## Point defects in crystals that contain gallium compared by maximum shift of a host atom and maximum gap near the Fermi level

The table lists the maximum shift of a host atom and maximum gap near the Fermi level of 7 point defects in crystals that contain gallium. All values were calculated with r2SCAN in the unnamed code.

| crystal | crystal structure | defect | max. shift of a host atom (Å) | max. gap near the Fermi level (eV) |
|---|---|---|---|---|
| AlGa3O6 | R3 | Ga-on-Al antisite, cell of 40 atoms | 0.064 | 4.1 |
| AlGaO3 | Cc | Ga-on-Al antisite, cell of 30 atoms | 0.170 | 3.9 |
| AlGa2InO6 | Cm | Al-on-Ga antisite (6-fold site), cell of 30 atoms | 0.084 | 2.6 |
| ZnGa2S4 | I-4 | S interstitial, cell of 36 atoms | 1.156 | 2.3 |
| GaCuO2 | R-3m | Ga vacancy, cell of 27 atoms | 0.202 | 1.5 |
| Y6ScGaN8 | C2/m | Ga-on-Y antisite (site 3 of 3), cell of 32 atoms | 0.588 | 1.1 |
| Ga3InS6 | R3 | In interstitial, cell of 31 atoms | 0.551 | 0.5 |

The largest maximum shift of a host atom in the table belongs to the S interstitial in ZnGa2S4 (1.156 Å). The smallest maximum shift of a host atom belongs to the Ga-on-Al antisite in AlGa3O6 (0.064 Å). Maximum shift of a host atom and maximum gap near the Fermi level mostly run in opposite directions. A larger maximum shift of a host atom usually comes with a smaller maximum gap near the Fermi level.

The S interstitial in ZnGa2S4 and the In interstitial in Ga3InS6 go against this trend. The maximum shift of a host atom of the S interstitial in ZnGa2S4 is larger (1.156 Å against 0.551 Å). Yet its maximum gap near the Fermi level is larger: 2.3 eV against 0.5 eV. For the 4 crystals that contain oxygen, the maximum shift of a host atom averages 0.130 Å. The remaining crystals average 0.765 Å.